Listed below are 15 crystals that contain magnesium together with their formation energy and net spin moment per atom, as calculated in SIESTA at the PBE level. We include the mean atomic mass for comparison, but it is derived from the formula rather than from the calculations.

| crystal | mean atomic mass (u) | formation energy (eV/atom) | net moment per atom (μB) |
|---|---|---|---|
| MgCdCo4O6 (P3m1) | 39 | -1.0089 | 1.00 |
| MgCoO2 (R3m) | 29 | -1.7066 | 0.75 |
| MgFeO2 (Pmmm) | 28 | -1.8469 | 0.00 |
| Na2MgMn3O8 (R-3m) | 26 | -2.0212 | 0.64 |
| MgCuW2O8 (P2) | 49 | -2.0249 | 0.08 |
| MgNiO2 (R-3m) | 29 | -1.7941 | 0.50 |
| MgVSO2 (P4/mmm) | 28 | -1.8070 | 0.20 |
| MgCr4CuSe8 (F-43m) | 66 | -0.6000 | 0.79 |
| MgCoO2 (Pmmm) | 29 | -1.7920 | 0.00 |
| MgCr2Se4 (spinel) | 63 | -0.7635 | 0.86 |
| Li2MgMn3O8 (R-3m) | 24 | -2.1559 | 0.64 |
| MgMn6Ga3As3 (P-6m2) | 61 | -0.1642 | 1.00 |
| Y2MgTiS6 (P-6m2) | 44 | -1.6422 | 0.00 |
| MgMn6Al2GaAs3 (P-6m2) | 54 | -0.1661 | 0.98 |
| MgMn6AlGa2As3 (P-6m2) | 57 | -0.1638 | 0.98 |

- Compare MgNiO2 and MgCoO2 (Pmmm): their formation energies are almost equal, at -1.7941 eV/atom and -1.7920 eV/atom, whereas their net spin moments per atom differ markedly, at 0.50 μB and 0.00 μB.
- The formation energy and the net spin moment per atom tend to rise together: a higher formation energy mostly goes with a larger net spin moment per atom.
- The trend does not hold for MgCoO2 (Pmmm) and Li2MgMn3O8. Although the formation energy of MgCoO2 (Pmmm) is higher (-1.7920 eV/atom against -2.1559 eV/atom), its net spin moment per atom of 0.00 μB is smaller than the 0.64 μB of Li2MgMn3O8.
- Of the crystals in the table, 3 contain arsenic. Their net spin moment per atom averages 0.99 μB, against 0.46 μB for the others.